For 11 films that contain selenium, we collect here the density of states near the Fermi level and work function as obtained from PBEsol calculations carried out in GPAW 26.7.0. The geometries were taken from an earlier relaxation with PBE.

```json
[
  {"crystal": "PdSe(11-20)", "crystal structure": "NiAs type", "film": "3.9 Å", "DOS within 0.2 eV of the Fermi level (states/eV per atom)": 1.003, "work function (eV)": 4.79},
  {"crystal": "AgSe(110)", "crystal structure": "zinc blende", "film": "10.5 Å", "DOS within 0.2 eV of the Fermi level (states/eV per atom)": 0.937, "work function (eV)": 5.86},
  {"crystal": "Ta4InTe4Se4(001)", "crystal structure": "F-43m", "film": "5.6 Å", "DOS within 0.2 eV of the Fermi level (states/eV per atom)": 0.686, "work function (eV)": 4.60},
  {"crystal": "Ir2SeO3(100)", "crystal structure": "–", "film": "9 Å, Se at the surface", "DOS within 0.2 eV of the Fermi level (states/eV per atom)": 0.641, "work function (eV)": 4.99},
  {"crystal": "Cu2TeSe(11-20)", "crystal structure": "P-6m2", "film": "6.1 Å", "DOS within 0.2 eV of the Fermi level (states/eV per atom)": 0.608, "work function (eV)": 5.13},
  {"crystal": "CuSe2(001)", "crystal structure": "Pnnm", "film": "9.5 Å", "DOS within 0.2 eV of the Fermi level (states/eV per atom)": 0.588, "work function (eV)": 5.13},
  {"crystal": "TaVSe4(100)", "crystal structure": "Cmmm", "film": "8.7 Å", "DOS within 0.2 eV of the Fermi level (states/eV per atom)": 0.543, "work function (eV)": 5.24},
  {"crystal": "Cu4SeO3(101)", "crystal structure": "–", "film": "10 Å, Se at the surface", "DOS within 0.2 eV of the Fermi level (states/eV per atom)": 0.484, "work function (eV)": 4.81},
  {"crystal": "PdTeSe(11-20)", "crystal structure": "P3m1", "film": "9.9 Å", "DOS within 0.2 eV of the Fermi level (states/eV per atom)": 0.292, "work function (eV)": 4.71},
  {"crystal": "CdSe(001)", "crystal structure": "rock salt", "film": "8.6 Å", "DOS within 0.2 eV of the Fermi level (states/eV per atom)": 0.203, "work function (eV)": 5.14},
  {"crystal": "Sn3Se2O4(100)", "crystal structure": "–", "film": "7 Å, Se at the surface", "DOS within 0.2 eV of the Fermi level (states/eV per atom)": 0.190, "work function (eV)": 4.72}
]
```

Knowing the work function of a crystal in this set says little about its density of states near the Fermi level. Among these crystals, PdSe(11-20) has the highest density of states near the Fermi level, at 1.003 states/eV per atom, while Sn3Se2O4(100) has the lowest, at 0.190 states/eV per atom.